Listed below are the bulk modulus and formation energy of 9 crystals of space group P-3m1. All values were calculated with PBEsol in Quantum ESPRESSO.

```
crystal    bulk modulus (GPa)  formation energy (eV/atom)
BaCa2F6                    74                     -3.8902
BaCa2S3                    55                     -2.1551
AlInCu2O4                 156                     -1.5542
Al3CoRh2                  206                     -0.9007
Al3Co2Rh                  200                     -0.7345
SrCd2As2                   53                     -0.6296
Ca3Cd2Hg                   38                     -0.4494
RhRu                      319                     -0.0138
GaIn2N3                   193                      0.0728
```

For these crystals, formation energy and bulk modulus are not clearly related. Of all entries, RhRu has the highest bulk modulus and Ca3Cd2Hg the lowest bulk modulus, with 319 GPa and 38 GPa.